Band gaps computed for crystals of space group R-3m

For 7 crystals of space group R-3m, the table reports band gaps as obtained from calculations with r2SCAN+rVV10. These calculations were carried out in VASP. All calculations start from structures that had been relaxed with PBE. The mean atomic mass is not a calculated result. It follows directly from the chemical formula.

| crystal | mean atomic mass (u) | band gap (eV) |
|---|---|---|
| ScInN2 | 46.9 | 1.4 |
| ScGaN2 | 35.7 | 1.2 |
| ScAlN2 | 25.0 | 0.9 |
| Y6ScInN8 | 50.3 | 0.8 |
| ZnPbS2 | 84.2 | 0.4 |
| Ca4Ag2PbBi | 99.0 | 0.0 |
| CaTi4Se8 | 66.4 | 0.0 |

Where the mean atomic mass is higher, the band gap is usually smaller. The trend does not hold for ScInN2 relative to ScAlN2. The mean atomic mass is higher for ScInN2 (46.9 u) than for ScAlN2 (25.0 u). The band gap of ScInN2 (1.4 eV) is nonetheless larger than that of ScAlN2 (0.9 eV).

In the series ScAlN2 0.9 eV, ScGaN2 1.2 eV, ScInN2 1.4 eV, one element moves down a group while the rest stays fixed. The band gap rises at every step. Crystals that contain scandium number 4 in this table. Their mean band gap is 1.1 eV, compared with 0.1 eV for the others.